**Table of crystals of space group Pmm2: longitudinal speed of sound, effective hole mass, effective electron mass and Debye temperature**

The table lists the longitudinal speed of sound, effective hole mass, effective electron mass and Debye temperature of 7 crystals of space group Pmm2. All values were calculated with r2SCAN in VASP 6.6.1.

```
crystal,longitudinal speed of sound (km/s),hole mass (mₑ),electron mass (mₑ),elastic Debye temperature (K)
AlGaIn2Sb4,4.05,0.07,0.033,235.96
MgCdSeS,4.44,0.47,0.199,237.94
AlGaIn2Sb2As2,4.31,0.07,0.033,262.81
GaInAsP,4.99,0.13,0.061,323.67
Ga4SbAs3,4.84,0.09,0.037,326.14
Al4SbAs2P,6.03,0.35,0.293,398.21
ScInN2,6.38,0.60,0.268,421.55
```

Crystals with a higher Debye temperature mostly have a higher longitudinal speed of sound as well. This is a tendency, not a strict rule. Against this tendency, the longitudinal speed of sound of AlGaIn2Sb2As2 (4.31 km/s) is lower than that of MgCdSeS (4.44 km/s), although AlGaIn2Sb2As2 has a higher Debye temperature (262.81 K against 237.94 K). If only the 4 crystals that contain gallium are taken, the mean longitudinal speed of sound is 4.55 km/s. For the others, the mean is 5.62 km/s. Of all entries, the longitudinal speed of sound of ScInN2 is highest (6.38 km/s). That of AlGaIn2Sb4 is lowest (4.05 km/s).